The numbers in this table are calculated, not measured: change in volume per atom and distance to the site's neighbours for 13 point defects in crystals that contain niobium, from PET-OMat-S runs in UPET 0.3.1.

<table>
<tr><th>crystal</th><th>crystal structure</th><th>defect</th><th>change in volume (%)</th><th>mean distance to neighbours (Å)</th></tr>
<tr><td>Ba3SrNb2O9</td><td>P-3m1</td><td>La-doped, cell of 30 atoms</td><td>-1.30</td><td>2.883</td></tr>
<tr><td>NbSi2</td><td>P6_222</td><td>11.1% V</td><td>-1.38</td><td>2.666</td></tr>
<tr><td>Ca2NbBiO6</td><td>Amm2</td><td>Pb-doped, cell of 40 atoms</td><td>0.06</td><td>2.604</td></tr>
<tr><td>NbAl5Ni2</td><td>I4/mmm</td><td>Co-doped, cell of 32 atoms</td><td>-0.12</td><td>2.584</td></tr>
<tr><td>TaNbCo6</td><td>P4/mmm</td><td>8.33% Cu</td><td>0.89</td><td>2.583</td></tr>
<tr><td>NaNbO3</td><td>R3c</td><td>P-doped, cell of 30 atoms</td><td>4.57</td><td>2.436</td></tr>
<tr><td>Ta4NbVC4</td><td>C2/m</td><td>12.5% Zr</td><td>1.51</td><td>2.257</td></tr>
<tr><td>NbC</td><td>I4/mmm</td><td>Ta-doped, +0.75% biaxial strain in the (001) plane, cell of 32 atoms</td><td>-0.04</td><td>2.230</td></tr>
<tr><td>TaNb2N3</td><td>Cmcm</td><td>C-doped, cell of 24 atoms</td><td>0.23</td><td>2.216</td></tr>
<tr><td>NbCrN</td><td>P4/nmm</td><td>W-doped, cell of 24 atoms</td><td>-0.74</td><td>2.163</td></tr>
<tr><td>NbB2</td><td>P6/mmm</td><td>6.25% Al</td><td>5.06</td><td>2.011</td></tr>
<tr><td>NbSi3C4</td><td>P3m1</td><td>V-doped, cell of 32 atoms</td><td>-1.52</td><td>1.978</td></tr>
<tr><td>NbMnO4</td><td>Cmmm</td><td>Ti-doped, cell of 24 atoms</td><td>-0.90</td><td>1.953</td></tr>
</table>

There is no obvious pattern linking change in volume per atom to distance to the site's neighbours among these crystals. The distance to the site's neighbours of NbB2 with 6.25% Al (2.011 Å) is almost that of V-doped NbSi3C4 (1.978 Å), while the change in volume per atom is 5.06 % for NbB2 with 6.25% Al and -1.52 % for V-doped NbSi3C4.